The table lists the volume per atom and density of states near the Fermi level of 12 crystals of space group Pm-3n, calculated with PBEsol in ABINIT.

| crystal | volume per atom (Å³) | DOS within 0.2 eV of the Fermi level (states/eV per atom) |
|---|---|---|
| NiMo3 | 14.102 | 1.1 |
| Ti3Sn | 17.371 | 1.6 |
| AlMo3 | 14.905 | 0.4 |
| Nb3Si | 16.196 | 1.3 |
| Zr3Sn | 21.605 | 1.4 |
| Ta3Pt | 16.926 | 1.2 |
| Ti3Au | 16.012 | 1.0 |
| Ta3Pd | 16.930 | 1.1 |
| PtMo3 | 15.230 | 1.0 |
| V | 13.216 | 1.3 |
| Ta3Sb | 17.997 | 0.3 |
| Ta | 18.114 | 1.0 |

The density of states near the Fermi level does not follow the volume per atom in any evident way in this table. The 3 crystals that contain molybdenum have a mean volume per atom of 14.746 Å³. The others have a mean of 17.152 Å³.

The largest volume per atom belongs to Zr3Sn (21.605 Å³), the smallest volume per atom to V (13.216 Å³). Compare Ta3Sb and Ta: volume per atom 17.997 Å³ and 18.114 Å³, density of states near the Fermi level 0.3 states/eV per atom and 1.0 states/eV per atom. The first pair is close, the second is not.